Each row is one of 12 crystals that contain copper. The columns hold density, volume per atom and formation energy. The values come from PBEsol calculations run in Quantum ESPRESSO.

```json
[
  {"crystal": "BaSrFeCuO6", "structure": "F-43m", "density (g/cm³)": 6.331, "volume per atom (Å³)": 11.5, "formation energy (eV/atom)": -1.7473},
  {"crystal": "MgCuO2", "structure": "P-4m2", "density (g/cm³)": 4.686, "volume per atom (Å³)": 10.6, "formation energy (eV/atom)": -1.5199},
  {"crystal": "Sc2CuGeN4", "structure": "P-6m2", "density (g/cm³)": 4.865, "volume per atom (Å³)": 12.0, "formation energy (eV/atom)": -0.6121},
  {"crystal": "NiCuSn2", "structure": "P3m1", "density (g/cm³)": 8.569, "volume per atom (Å³)": 17.4, "formation energy (eV/atom)": -0.1820},
  {"crystal": "Al3Cu2", "structure": "R-3m", "density (g/cm³)": 4.989, "volume per atom (Å³)": 13.8, "formation energy (eV/atom)": -0.1024},
  {"crystal": "Cu4Pt", "structure": "R-3m", "density (g/cm³)": 12.154, "volume per atom (Å³)": 12.3, "formation energy (eV/atom)": -0.0371},
  {"crystal": "Cu2SbBr", "structure": "P3m1", "density (g/cm³)": 6.356, "volume per atom (Å³)": 21.5, "formation energy (eV/atom)": -0.0145},
  {"crystal": "Li6AlCu", "structure": "P-6m2", "density (g/cm³)": 1.717, "volume per atom (Å³)": 16.0, "formation energy (eV/atom)": 0.0022},
  {"crystal": "CuPtIrRu", "structure": "P3m1", "density (g/cm³)": 16.798, "volume per atom (Å³)": 13.6, "formation energy (eV/atom)": 0.0652},
  {"crystal": "CuAg2", "structure": "I4/mcm", "density (g/cm³)": 10.094, "volume per atom (Å³)": 15.3, "formation energy (eV/atom)": 0.1198},
  {"crystal": "CoCu", "structure": "P2/m", "density (g/cm³)": 9.367, "volume per atom (Å³)": 10.9, "formation energy (eV/atom)": 0.1588},
  {"crystal": "CuSbN2", "structure": "I-42d", "density (g/cm³)": 6.732, "volume per atom (Å³)": 13.2, "formation energy (eV/atom)": 0.4978}
]
```

Knowing the formation energy of a crystal here says little about its volume per atom. The volume per atom ranges from 10.6 Å³ for MgCuO2 to 21.5 Å³ for Cu2SbBr.